Using PBE in Quantum ESPRESSO 7.5, we computed the density, maximum zone-centre phonon frequency without LO shift and volume per atom of 9 crystals of space group Pm-3m. The table summarizes what came out.

```json
[
  {"crystal": "Ba3CaBr8", "density (g/cm³)": 4.1, "max. phonon at Γ, no LO shift (cm⁻¹)": 127, "volume per atom (Å³)": 37.034},
  {"crystal": "Ba3CaCl8", "density (g/cm³)": 3.2, "max. phonon at Γ, no LO shift (cm⁻¹)": 196, "volume per atom (Å³)": 31.582},
  {"crystal": "Na3SI", "density (g/cm³)": 2.5, "max. phonon at Γ, no LO shift (cm⁻¹)": 304, "volume per atom (Å³)": 30.314},
  {"crystal": "Ca3SnSe", "density (g/cm³)": 3.2, "max. phonon at Γ, no LO shift (cm⁻¹)": 309, "volume per atom (Å³)": 32.579},
  {"crystal": "Ba3CdF8", "density (g/cm³)": 5.0, "max. phonon at Γ, no LO shift (cm⁻¹)": 326, "volume per atom (Å³)": 18.710},
  {"crystal": "Ba3CaF8", "density (g/cm³)": 4.4, "max. phonon at Γ, no LO shift (cm⁻¹)": 330, "volume per atom (Å³)": 18.815},
  {"crystal": "Ca3CdF8", "density (g/cm³)": 3.8, "max. phonon at Γ, no LO shift (cm⁻¹)": 380, "volume per atom (Å³)": 13.913},
  {"crystal": "Ba3CaH8", "density (g/cm³)": 3.3, "max. phonon at Γ, no LO shift (cm⁻¹)": 961, "volume per atom (Å³)": 19.085},
  {"crystal": "BaB6", "density (g/cm³)": 4.3, "max. phonon at Γ, no LO shift (cm⁻¹)": 1095, "volume per atom (Å³)": 11.129}
]
```

The maximum zone-centre phonon frequency without LO shift spans a range from 127 cm⁻¹ for Ba3CaBr8 up to 1095 cm⁻¹ for BaB6. In most rows, a higher maximum zone-centre phonon frequency without LO shift is paired with a smaller volume per atom. Treat this as a tendency, not a rule. Ba3CaH8 and Ba3CdF8 go against this tendency. The maximum zone-centre phonon frequency without LO shift of Ba3CaH8 (961 cm⁻¹) is higher than that of Ba3CdF8 (326 cm⁻¹), yet its volume per atom (19.085 Å³) is larger than the volume per atom of Ba3CdF8 (18.710 Å³). A clean group trend appears in Ba3CaF8 330 cm⁻¹, Ba3CaCl8 196 cm⁻¹, Ba3CaBr8 127 cm⁻¹: as one element moves down its group, the maximum zone-centre phonon frequency without LO shift falls step by step.